# Calcium-doped crystals: change in volume per atom and distance to the site's neighbours

For 10 calcium-doped crystals the calculated change in volume per atom and distance to the site's neighbours are given below. The calculations used r2SCAN and were run in the unnamed code.

```
crystal   crystal structure                      defect  change in volume (%)  mean distance to neighbours (Å)
K2AuBr4              P4/mmm  Ca-doped, cell of 28 atoms                 -2.23                            3.120
Cs2SeBr6              Fm-3m  Ca-doped, cell of 36 atoms                 -1.54                            3.684
BaTiO3                 Amm2  Ca-doped, cell of 40 atoms                 -1.42                            2.803
Ba2Nb5O9             P4/mmm  Ca-doped, cell of 32 atoms                 -1.14                            2.891
TlBiTe2                R-3m  Ca-doped, cell of 28 atoms                 -0.67                            3.284
PbTe              rock salt  Ca-doped, cell of 32 atoms                 -0.21                            3.231
TaC               rock salt  Ca-doped, cell of 54 atoms                  0.84                            2.327
Hf3N4                 I-43d  Ca-doped, cell of 28 atoms                  1.01                            2.429
Pd                      fcc  Ca-doped, cell of 27 atoms                  1.82                            2.800
WSi2                 I4/mmm  Ca-doped, cell of 27 atoms                  3.51                            2.721
```

There is a tendency for the distance to the site's neighbours to go down as the change in volume per atom goes up, with some exceptions. Ca-doped PbTe and Ca-doped BaTiO3 go against this tendency. Ca-doped PbTe has the larger change in volume per atom (-0.21 % against -1.42 %), yet its distance to the site's neighbours is larger (3.231 Å against 2.803 Å). The same kind of departure appears for Ca-doped TlBiTe2 and Ca-doped K2AuBr4. Here Ca-doped TlBiTe2 reaches a larger change in volume per atom, -0.67 % as opposed to -2.23 %, and still its distance to the site's neighbours is larger, at 3.284 Å compared with 3.120 Å for Ca-doped K2AuBr4. Ca-doped WSi2 has the largest change in volume per atom here, at 3.51 %, and Ca-doped K2AuBr4 the smallest, at -2.23 %.